## Point defects in crystals that contain carbon and their calculated substitution energy and distance to the site's neighbours

We used VASP 6.6.1 with r2SCAN to calculate the substitution energy and distance to the site's neighbours of 12 point defects in crystals that contain carbon, and the table summarizes what came out.

```
crystal,crystal structure,defect,substitution energy (eV),mean distance to neighbours (Å)
LiBC,P6_3/mmc,"Ge-doped, cell of 54 atoms",4.35,1.8061
HfSi4C5,I-4,"B-doped, cell of 40 atoms",2.05,2.0183
SiPbC2,P3m1,"Ga-doped, cell of 36 atoms",0.85,2.1222
HfTa3C4,Pm-3m,"B-doped, cell of 32 atoms",0.34,2.2575
GeCS4,I-4,"Al-doped, cell of 30 atoms",-0.80,2.2730
TaC,NiAs type,"Zr-doped, cell of 36 atoms",-0.26,2.3374
MoC,P6_3/mmc,"In-doped, cell of 32 atoms",5.45,2.3613
TiTa3Al2C2,P3m1,"Ge-doped, cell of 32 atoms",5.37,2.3747
Zr3HfCN3,P3m1,"P-doped, cell of 32 atoms",1.15,2.4486
Zr3NbC4,R-3m,"S-doped, cell of 32 atoms",-0.82,2.4937
Nb2AsC,P6_3/mmc,"Ge-doped, cell of 32 atoms",0.59,2.6761
Nb2GaC,P6_3/mmc,"Sn-doped, cell of 32 atoms",0.49,3.0161
```

The substitution energy is highest for In-doped MoC (5.45 eV) and lowest for S-doped Zr3NbC4 (-0.82 eV). We see no clear connection between the substitution energy and the distance to the site's neighbours among these crystals. For the 3 crystals that contain niobium, the mean substitution energy comes to 0.09 eV, and for the rest it comes to 2.06 eV.

Defect energies are given for neutral defects, with the pure elements as the source and sink of atoms.